### The electron affinity and band gap of films with (100) faces

The following table gives calculated values for 17 films with (100) faces: the electron affinity and band gap, obtained with LDA in GPAW 26.7.0. The crystal structures were relaxed beforehand with PBEsol.

| crystal | crystal structure | film | electron affinity (eV) | band gap (eV) |
|---|---|---|---|---|
| NaHS(100) | – | 11 Å, Na at the surface | 2.409 | 2.8 |
| CsInSe3(100) | P2_1/c | 8.0 Å | 3.225 | 1.7 |
| Mg3H2Cl4(100) | I4/mmm | 14.6 Å | 3.815 | 3.7 |
| Al2BSbAs2(100) | Imm2 | 3.9 Å | 3.827 | 1.6 |
| GeTe(100) | – | 12 Å, Ge at the surface | 3.986 | 0.5 |
| Zn3Se2S(100) | Cmc2_1 | 11.7 Å | 4.098 | 2.0 |
| ZnCl2(100) | Pna2_1 | 12.8 Å | 4.288 | 3.0 |
| Ga5As3P2(100) | Imm2 | 7.9 Å | 4.315 | 1.0 |
| Al2GaP2N(100) | Imm2 | 3.6 Å | 4.386 | 1.2 |
| AlGaO3(100) | C2/m | 17.7 Å | 4.420 | 3.1 |
| Ga2AsP(100) | P-4m2 | 17.7 Å | 4.420 | 0.8 |
| Bi2Se3(100) | Pnma | 11.7 Å | 4.607 | 0.9 |
| ZrTiO4(100) | Pmma | 7.8 Å | 4.635 | 2.4 |
| GaNO4(100) | I-4 | 6.8 Å | 4.973 | 2.5 |
| Ga3InO6(100) | – | 12 Å, In at the surface | 4.978 | 2.1 |
| TiO2(100) | C2/m | 11.7 Å | 5.061 | 2.8 |
| GaInO3(100) | C2/m | 19.1 Å | 5.333 | 1.7 |

With 5.333 eV, the electron affinity of GaInO3(100) is the largest in the table. The electron affinity of NaHS(100), 2.409 eV, is the smallest. The band gap does not rise or fall with the electron affinity in any consistent manner here. ZnCl2(100) and Ga5As3P2(100) almost share an electron affinity (4.288 eV, 4.315 eV), while their band gap values, 3.0 eV and 1.0 eV, lie clearly apart.